The electron affinity and band gap of films with (11-20) faces

Here we collect the electron affinity and band gap of 10 films with (11-20) faces. Every value was calculated with HSE06, using VASP. Before these calculations, all structures were relaxed with PBE.

| crystal | crystal structure | film | electron affinity (eV) | band gap (eV) |
|---|---|---|---|---|
| Cs2O(11-20) | R-3m | 4.3 Å | 1.169 | 1.482 |
| BeTe(11-20) | wurtzite | 12.0 Å | 2.805 | 3.033 |
| Mg4TeSe3(11-20) | R3m | 10.8 Å | 3.250 | 2.987 |
| SiGe(11-20) | R-3m | 9.9 Å, H-capped | 3.342 | 1.621 |
| AlIn4As2P3(11-20) | R3m | 8.4 Å | 3.729 | 1.889 |
| In2B2SbP3(11-20) | – | 7 Å, Sb at the surface | 4.012 | 0.966 |
| AlIn2As3(11-20) | P3m1 | 6.4 Å | 4.408 | 1.096 |
| AlGaInAs3(11-20) | P3m1 | 6.3 Å | 4.506 | 1.025 |
| Al4GaP5(11-20) | R3m | 5.8 Å | 4.922 | 1.141 |
| ZnSnN2(11-20) | R3m | 6.8 Å | 5.006 | 0.877 |

A larger electron affinity mostly goes with a smaller band gap in this table, although the trend is not strict. Not every crystal fits, though. Al4GaP5(11-20) has a larger electron affinity than In2B2SbP3(11-20) (4.922 eV against 4.012 eV), yet a larger band gap (1.141 eV against 0.966 eV). No crystal here goes above the band gap of BeTe(11-20), which is 3.033 eV, or below that of ZnSnN2(11-20), which is 0.877 eV.